### Maximum shift of a host atom, defect formation energy and outward shift of the neighbours of point defects in crystals that contain oxygen

The maximum shift of a host atom, defect formation energy and outward shift of the neighbours shown here were calculated for 10 point defects in crystals that contain oxygen with UPET at the PET-OMat-S level.

```
crystal    crystal structure                                             defect  max. shift of a host atom (Å)  defect formation energy (eV)  mean outward shift of neighbours (Å)
Mg3Zn2O5              I4/mmm  Zn-on-Mg antisite (site 2 of 2), cell of 50 atoms                          0.030                         2.767                                   0.0
AlGa3O6                   Cm                Ga-on-Al antisite, cell of 40 atoms                          0.083                         2.938                                   0.1
AlAgO2              P6_3/mmc                Al-on-Ag antisite, cell of 32 atoms                          0.134                        -0.926                                  -0.1
MgSb2O6             P4_2/mnm                       Sb vacancy, cell of 35 atoms                          0.145                        12.729                                   0.1
Mg6ZnO7                 C2/m         Mg vacancy (site 2 of 3), cell of 41 atoms                          0.146                         7.818                                   0.1
Sc2SeO2               I4/mmm                       Sc vacancy, cell of 44 atoms                          0.155                         8.018                                   0.2
Li2NbBiO6                 R3                Bi-on-Nb antisite, cell of 40 atoms                          0.163                         5.977                                   0.1
ScAlCu2O4               P2/m                Cu-on-Al antisite, cell of 32 atoms                          0.207                         5.912                                   0.2
MgTiB2O6                 R-3                        B vacancy, cell of 39 atoms                          0.322                         9.854                                   0.3
Al2O3                    R3m          O vacancy (site 3 of 3), cell of 34 atoms                          0.713                         1.677                                  -0.1
```

A higher defect formation energy tends to come with a larger outward shift of the neighbours. Compare the Sb vacancy in MgSb2O6 and the Cu-on-Al antisite in ScAlCu2O4. With 12.729 eV, the defect formation energy of the Sb vacancy in MgSb2O6 is higher than the 5.912 eV of the Cu-on-Al antisite in ScAlCu2O4, yet its outward shift of the neighbours, 0.1 Å, is smaller than 0.2 Å.

The 4 crystals that contain aluminium have a mean defect formation energy of 2.400 eV, the others one of 7.861 eV. The highest defect formation energy belongs to the Sb vacancy in MgSb2O6 with 12.729 eV, the lowest defect formation energy to the Al-on-Ag antisite in AlAgO2 with -0.926 eV.

Only neutral defects are considered, and the reference for exchanged atoms is the pure elements.